**Calculated effective hole mass and band gap for crystals of space group P-4m2**

I calculated the effective hole mass and band gap for 9 crystals of space group P-4m2 with LDA, using FLEUR, and put the results in the table below. For the geometries, I used structures that had already been relaxed with PBEsol, a different method.

```
crystal     hole mass (mₑ)  band gap (eV)
B2PN                 0.257          0.381
CdPbTe2              0.510          0.406
Na2MgZnAs2           0.132          0.414
AlBP2                0.316          0.527
CdPbSe2              0.635          0.572
MgHgS2               0.318          0.965
MgZnO2               0.856          1.930
LuTaO4               1.424          1.961
YTaO4                1.326          2.298
```

The band gap ranges from 0.381 eV for B2PN up to 2.298 eV for YTaO4. Crystals with a larger effective hole mass mostly have a larger band gap as well, though not in every case. CdPbTe2 and AlBP2 go against it. The effective hole mass of CdPbTe2 is larger than that of AlBP2 (0.510 mₑ and 0.316 mₑ), but the band gap of CdPbTe2 is smaller: 0.406 eV compared with 0.527 eV. For the 3 crystals that contain oxygen, the mean band gap is 2.063 eV. For all the others it is 0.544 eV.